# Calculated formation energy, effective electron mass and effective hole mass of crystals of three elements

The values in this table come from PBEsol calculations in Quantum ESPRESSO and cover the formation energy, effective electron mass and effective hole mass of 10 crystals of three elements.

```
crystal,structure,formation energy (eV/atom),electron mass (mₑ),hole mass (mₑ)
LiPF4,P-43m,-2.0666,1.97,5.252
Ba2Hf7S16,R-3,-1.6933,1.67,1.225
Na2MgF4,I4/mmm,-3.0369,0.56,3.396
Sr3NCl3,Pm-3m,-1.8370,0.43,0.528
Mg2Ge3O8,C2/m,-2.1071,0.33,2.697
Rb5NaSe3,P-62m,-0.9060,0.25,0.674
Mg3Zn4O7,R3m,-1.9727,0.24,0.830
YGa2N3,Cm,-0.8110,0.17,2.410
Zn7Se6S,Imm2,-0.6836,0.10,0.243
Zn5Te2Se3,Imm2,-0.5386,0.08,0.376
```

In general, the formation energy falls as the effective hole mass rises, although not in every case. YGa2N3 departs from this tendency: its effective hole mass is larger than that of Sr3NCl3 (2.410 mₑ against 0.528 mₑ), yet its formation energy is higher (-0.8110 eV/atom against -1.8370 eV/atom). The effective hole mass ranges from 0.243 mₑ for Zn7Se6S to 5.252 mₑ for LiPF4. The 3 crystals that contain selenium have a mean effective hole mass of 0.431 mₑ, the others a mean of 2.334 mₑ.